The table below lists the longitudinal speed of sound, maximum zone-centre phonon frequency without LO shift, entropy at 298 K and c-axis thermal expansion coefficient at 300 K of 10 crystals of space group R-3m, as calculated with PET-OMAD-S in UPET.

\begin{tabular}{lrrrr}
\hline
crystal & longitudinal speed of sound (km/s) & max. phonon at Γ, no LO shift (cm⁻¹) & entropy at 298 K (J/(K·mol of atoms)) & c-axis thermal expansion coefficient at 300 K (×10⁻⁶/K) \\
\hline
KTlO2 & 4.08 & 412.2 & 28.98 & 26.76 \\
NaHF2 & 4.67 & 1715.2 & 22.32 & 1.46 \\
Mg2PI & 4.65 & 302.6 & 34.76 & 29.65 \\
Ca2PI & 4.23 & 251.7 & 37.06 & 49.38 \\
CsBiSe2 & 2.89 & 147.0 & 50.09 & 99.43 \\
MgCdSe2 & 4.39 & 242.6 & 40.08 & 27.31 \\
ZnGeN2 & 6.94 & 618.4 & 19.65 & 12.20 \\
Y2ScAlN4 & 7.85 & 653.3 & 18.25 & 9.04 \\
YTlSe2 & 3.30 & 197.5 & 46.26 & 50.66 \\
NaInS2 & 4.64 & 278.5 & 32.41 & 25.73 \\
\hline
\end{tabular}

The highest longitudinal speed of sound in the table belongs to Y2ScAlN4 (7.85 km/s). The lowest belongs to CsBiSe2 (2.89 km/s). As a rule, though not without exceptions, the crystals with the higher entropy at 298 K are those with the lower longitudinal speed of sound. This does not hold for Mg2PI and KTlO2. The entropy at 298 K is 34.76 J/(K·mol of atoms) for Mg2PI and 28.98 J/(K·mol of atoms) for KTlO2, whereas the longitudinal speed of sound is 4.65 km/s for Mg2PI and 4.08 km/s for KTlO2, so that the longitudinal speed of sound of Mg2PI is higher. The 3 crystals that contain selenium have a mean longitudinal speed of sound of 3.53 km/s, compared with 5.29 km/s for the remaining crystals.